# Point defects in crystals that contain selenium: maximum shift of a host atom and defect formation energy

This table lists the maximum shift of a host atom and defect formation energy of 10 point defects in crystals that contain selenium. We calculate all values with PET-OMat-S+D3(BJ) in UPET.

```
crystal     crystal structure                                                                     defect  max. shift of a host atom (Å)  defect formation energy (eV)
MoSe2                P6_3/mmc                                          Mo interstitial, cell of 25 atoms                           1.01                          4.27
WMoSe2S2                P-6m2                                          Se interstitial, cell of 25 atoms                           0.96                          3.37
Mg3Zn3Se5O                 R3                                 Se vacancy (site 2 of 3), cell of 23 atoms                           0.70                          3.27
Ga2SeS                   P3m1                          Ga-on-Se antisite (site 4 of 4), cell of 48 atoms                           0.64                          3.03
Ga3InSe4                 P3m1  In interstitial, −1% biaxial strain in the (0001) plane, cell of 33 atoms                           0.47                          1.57
SbSeI                    Pnma                                         Se-on-I antisite, cell of 24 atoms                           0.28                          1.32
Ga2TeSe                  P3m1                                          Ga interstitial, cell of 49 atoms                           0.24                          0.81
TiSn2Se3S3               P3m1                                          Sn interstitial, cell of 37 atoms                           0.44                          0.40
Zn4HgSe2S3                R3m                           Se-on-S antisite (site 3 of 3), cell of 30 atoms                           0.09                          0.38
In2SeS                    R3m                                         S-on-Se antisite, cell of 28 atoms                           0.04                         -0.26
```

As a rule, though not without exceptions, the defect formation energy is higher where the maximum shift of a host atom is larger. The tendency does not hold for the Sn interstitial in TiSn2Se3S3 and the Se-on-I antisite in SbSeI. Although the Sn interstitial in TiSn2Se3S3 has a larger maximum shift of a host atom (0.44 Å, against 0.28 Å for the Se-on-I antisite in SbSeI), its defect formation energy of 0.40 eV is lower than the 1.32 eV of the Se-on-I antisite in SbSeI. The S-on-Se antisite in In2SeS shows the smallest maximum shift of a host atom (0.04 Å), while the Mo interstitial in MoSe2 shows the largest (1.01 Å). The defects are neutral, and their energies refer to atoms exchanged with the pure elements.